For 9 crystals that contain bromine, the band gap and mean nearest-neighbour distance were calculated with PBE+D3(BJ), using VASP, and are collected in the table that follows. It should be kept in mind that the mean atomic mass follows from the formula alone and is not a computed result. Measured band gaps are usually larger than those calculated with PBE+D3(BJ).

| crystal | band gap (eV) | mean atomic mass (u) | mean nearest-neighbour distance (Å) |
|---|---|---|---|
| SbBrO (Pnma) | 2.238 | 73 | 2.3384 |
| RbK3Se2Br6Cl6 (R3m) | 1.887 | 58 | 2.7043 |
| Ca6As3Br2Cl (P31m) | 1.827 | 55 | 2.8459 |
| NaPBr4 (Cmcm) | 1.452 | 62 | 2.5316 |
| CuBr (P4/nmm) | 0.933 | 72 | 2.5067 |
| LiSbBr4 (R-3m) | 0.000 | 75 | 2.8325 |
| CsHgBr3 (cubic perovskite) | 0.000 | 115 | 3.0353 |
| AgBiBr4 (R-3m) | 0.000 | 106 | 2.9103 |
| CuBr2 (C2/m) | 0.000 | 74 | 2.4189 |

A higher mean atomic mass is generally accompanied by a smaller band gap in this table. The tendency does not hold in every case. Compare SbBrO and Ca6As3Br2Cl: the former has the higher mean atomic mass (73 u against 55 u), but its band gap is larger (2.238 eV against 1.827 eV). A comparison of SbBrO and CuBr is instructive. Their mean atomic masses nearly coincide, at 73 u and 72 u, while their band gaps are 2.238 eV and 0.933 eV.